### Computed Young's modulus, formation energy and elastic constant C12 for crystals of space group R-3m

The table lists the Young's modulus, formation energy and elastic constant C12 of 7 crystals of space group R-3m, calculated with PET-OMAD-S in UPET 0.3.1.

\begin{tabular}{lrrr}
\hline
crystal & Young's modulus (GPa) & formation energy (eV/atom) & C12 (GPa) \\
\hline
SiPb3S8 & 43.2 & -0.15 & 15 \\
Sn4TeS3 & 61.2 & -0.41 & 28 \\
Ga13Ge2 & 48.0 & 0.08 & 45 \\
YScAl2As4 & 112.8 & -0.81 & 56 \\
Al4CuIr & 113.6 & -0.40 & 76 \\
Al3P3N8 & 559.6 & -0.82 & 108 \\
HfTa4C5 & 420.0 & -0.78 & 163 \\
\hline
\end{tabular}

HfTa4C5 has the highest elastic constant C12 in the table at 163 GPa, while SiPb3S8 has the lowest at 15 GPa. Crystals with a higher Young's modulus tend to have a higher elastic constant C12 as well. The trend does not hold for Sn4TeS3 and Ga13Ge2. Although the Young's modulus of Sn4TeS3 is higher (61.2 GPa versus 48.0 GPa), its elastic constant C12, 28 GPa, is lower than that of Ga13Ge2, 45 GPa.